Helium interstitials: maximum shift of a host atom and defect formation energy

Included here are 9 helium interstitials, each with its maximum shift of a host atom and defect formation energy. The calculations were carried out in MACE 0.3.16 at the MACE-MPA-0 level.

| crystal | crystal structure | defect | max. shift of a host atom (Å) | defect formation energy (eV) |
|---|---|---|---|---|
| Nb3S4 | P6_3/m | He interstitial, cell of 29 atoms | 0.00 | −0.234 |
| Na2CdSiO4 | C222_1 | He interstitial, cell of 33 atoms | 0.30 | 0.259 |
| CaH2 | Pnma | He interstitial, cell of 25 atoms | 0.04 | 0.313 |
| MgZnS2 | P-4m2 | He interstitial, +1.5% biaxial strain in the (001) plane, cell of 33 atoms | 0.02 | 0.322 |
| Rh | fcc | He interstitial, cell of 28 atoms | 0.00 | 0.427 |
| GaIn3P4 | P-43m | He interstitial, cell of 33 atoms | 0.01 | 0.472 |
| MgZnO2 | P3m1 | He interstitial, cell of 37 atoms | 0.01 | 0.508 |
| ThAu2 | P6/mmm | He interstitial, cell of 37 atoms | 0.05 | 0.544 |
| Si3GeO8 | Cmmm | He interstitial, cell of 25 atoms | 0.04 | 0.865 |

There is no discernible trend connecting defect formation energy with maximum shift of a host atom in this set. Of the crystals in the table, 3 contain oxygen. Their mean maximum shift of a host atom is 0.12 Å, whereas the others average 0.02 Å.

Every defect in this data set is neutral, and the energies assume that atoms are exchanged with the pure elements.